For 18 point defects in crystals that contain titanium, we calculated the substitution energy, density of states near the Fermi level and distance to the site's neighbours with r2SCAN, using the unnamed code, and gathered the results in the table.

```
crystal     crystal structure                      defect  substitution energy (eV)  DOS within 0.4 eV of the Fermi level (states/eV per atom)  mean distance to neighbours (Å)
Ti2Sn                P6_3/mmc  Zr-doped, cell of 36 atoms                    -0.237                                                       0.77                             3.06
TiSe                NiAs type  Sn-doped, cell of 36 atoms                     3.891                                                       0.72                             2.77
Ti3C2F                  P-4m2   N-doped, cell of 24 atoms                    -2.007                                                       0.64                             2.18
TiPt3              Cu3Au type  Mn-doped, cell of 32 atoms                     0.312                                                       0.57                             2.75
Ti3Al8W                  Amm2  Zr-doped, cell of 36 atoms                    -0.071                                                       0.46                             2.86
Ti8C5                    R-3m   N-doped, cell of 26 atoms                    -2.087                                                       0.45                             2.15
TiAlCu2               Heusler   V-doped, cell of 32 atoms                     1.023                                                       0.43                             2.60
Ti2NbN3                I4/mmm  Sn-doped, cell of 30 atoms                     5.149                                                       0.43                             2.14
ZrTi4N5                  C2/m  Sn-doped, cell of 30 atoms                     6.567                                                       0.39                             2.17
ZrHfTi2Si4                P-1  Ga-doped, cell of 32 atoms                     0.393                                                       0.35                             2.69
ZrTiN2                   R-3m   B-doped, cell of 32 atoms                     2.509                                                       0.35                             2.23
ZrTiSi2                Pmn2_1  Ge-doped, cell of 32 atoms                     0.323                                                       0.34                             2.68
Ti2CN                    Pmmn   O-doped, cell of 32 atoms                    -1.981                                                       0.29                             2.21
TiTaC2                   R-3m  Zr-doped, cell of 32 atoms                    -0.456                                                       0.26                             2.27
ZrTi3Si8                 Amm2  Ga-doped, cell of 36 atoms                    -0.065                                                       0.25                             2.64
Hf4TiC2N3                 R3m  Zr-doped, cell of 30 atoms                     0.201                                                       0.25                             2.33
ZrTiSi4                  Amm2  Al-doped, cell of 30 atoms                    -0.056                                                       0.24                             2.76
Ba2TiRuO6               Fm-3m  Zr-doped, cell of 40 atoms                    -0.781                                                       0.21                             2.07
```

Sn-doped ZrTi4N5 has the highest substitution energy in the table, at 6.567 eV, and N-doped Ti8C5 the lowest, at -2.087 eV. Whatever the substitution energy, the distance to the site's neighbours seems to go its own way in this table. Among the 5 crystals that contain carbon, the mean substitution energy is -1.266 eV. The remaining crystals average 1.458 eV.